Calculated mean nearest-neighbour distance, density of states near the Fermi level and surface energy for films with (0001) faces

The 10 films with (0001) faces in the table come with their mean nearest-neighbour distance, density of states near the Fermi level and surface energy. These are LDA results from SIESTA.

| crystal | crystal structure | film | mean nearest-neighbour distance (Å) | DOS within 0.2 eV of the Fermi level (states/eV per atom) | surface energy (J/m²) |
|---|---|---|---|---|---|
| Ni3S2(0001) | R32 | 7.0 Å | 2.18 | 1.05 | 1.849 |
| CoNi2(0001) | CdI2 type | 6.0 Å | 2.38 | 1.43 | 2.819 |
| Ni3Sn(0001) | P6_3/mmc | 4.2 Å | 2.44 | 1.42 | 2.012 |
| Cu(0001) | hcp | 12.5 Å | 2.48 | 0.31 | 2.198 |
| RhRu2(0001) | CdI2 type | 13.2 Å | 2.61 | 1.30 | 3.549 |
| Rh(0001) | hcp | 10.8 Å | 2.62 | 1.58 | 2.638 |
| In3Ni2(0001) | P-3m1 | 5.3 Å | 2.63 | 0.62 | 1.389 |
| Li5In4(0001) | P-3m1 | 8.8 Å | 2.82 | 0.26 | 0.803 |
| Ag3Au2(0001) | R-3m | 11.8 Å | 2.85 | 0.27 | 1.487 |
| Mg(0001) | R-3m | 13.1 Å | 3.12 | 0.42 | 0.714 |

Crystals with a higher surface energy mostly have a higher density of states near the Fermi level as well. An example against the trend: Cu(0001) has a surface energy of 2.198 J/m², Ni3S2(0001) one of 1.849 J/m². The density of states near the Fermi level of Cu(0001) is 0.31 states/eV per atom, which is lower than 1.05 states/eV per atom for Ni3S2(0001). The highest density of states near the Fermi level in the table belongs to Rh(0001), at 1.58 states/eV per atom. The lowest belongs to Li5In4(0001), at 0.26 states/eV per atom.